## Results for crystals that contain lithium: energy of the first bright exciton, refractive index at 589 nm with excitons and exciton binding energy

Listed below are the energy of the first bright exciton, refractive index at 589 nm with excitons and exciton binding energy of 9 crystals that contain lithium. The numbers come from calculations with HSE06+BSE as the method and VASP 6.6.1 as the code. All calculations start from structures that were relaxed earlier with r2SCAN. The mean atomic mass is given for reference and is obtained from the formula alone.

| crystal | first bright exciton (eV) | refractive index at 589 nm, with excitons | binding energy of the lowest direct exciton (eV) | mean atomic mass (u) |
|---|---|---|---|---|
| LiTaO3 (cubic perovskite) | 4.2 | 2.3 | 0.40 | 47.2 |
| LiIO3 (P6_3) | 4.3 | 2.0 | 1.22 | 36.4 |
| Li2BeSnS4 (I-4) | 3.3 | 2.4 | 0.36 | 33.7 |
| LiNbO3 (R-3) | 4.5 | 2.2 | 1.00 | 29.6 |
| LiAlO2 (I4_1/amd) | 7.8 | 1.8 | 0.55 | 16.5 |
| LiAlO2 (I-42d) | 6.2 | 1.7 | 0.94 | 16.5 |
| LiAlO2 (R-3m) | 7.9 | 1.8 | 0.69 | 16.5 |
| LiAlC2O6 (R-3) | 5.6 | 1.8 | 2.91 | 15.4 |
| Li2O (antifluorite) | 6.2 | 1.8 | 0.97 | 10.0 |

No crystal here exceeds Li2BeSnS4 in refractive index at 589 nm with excitons, which reaches 2.4, and none falls below LiAlO2 (I-42d), which comes to 1.7. The energy of the first bright exciton and the refractive index at 589 nm with excitons move mostly in opposite directions: a higher energy of the first bright exciton usually goes with a lower refractive index at 589 nm with excitons. The tendency does not hold for LiAlO2 (R-3m) compared with LiAlO2 (I-42d). With 7.9 eV its energy of the first bright exciton is higher than the 6.2 eV of LiAlO2 (I-42d), while its refractive index at 589 nm with excitons of 1.8 is higher than 1.7.